Crystals that contain titanium compared by mean nearest-neighbour distances

For 9 crystals that contain titanium, mean nearest-neighbour distances were calculated with r2SCAN in the unnamed plane-wave code and are tabulated below. Mean atomic masses are taken from the formulas rather than computed.

```
crystal           mean atomic mass (u)  mean nearest-neighbour distance (Å)
TiNb2VO8 (Cmm2)                  34.38                                1.966
BaTiF6 (R-3m)                    37.40                                1.985
Ti6NbN7 (R-3m)                   34.15                                2.120
TiMoC2 (P-3m1)                   41.96                                2.202
Ti2CuS4 (spinel)                 41.07                                2.300
TiS2 (P4_2/mnm)                  37.33                                2.369
HfTi3Si3Ge (Pm)                  59.87                                2.524
ZrTiSi2 (P2_1/m)                 48.82                                2.540
Ti3Cu2 (I4/mmm)                  54.14                                2.622
```

The mean nearest-neighbour distance is largest for Ti3Cu2, at 2.622 Å, and smallest for TiNb2VO8, at 1.966 Å. A higher mean atomic mass tends to go with a larger mean nearest-neighbour distance. Compared with TiS2, TiMoC2 has a higher mean atomic mass, 41.96 u against 37.33 u, but a smaller mean nearest-neighbour distance, 2.202 Å against 2.369 Å.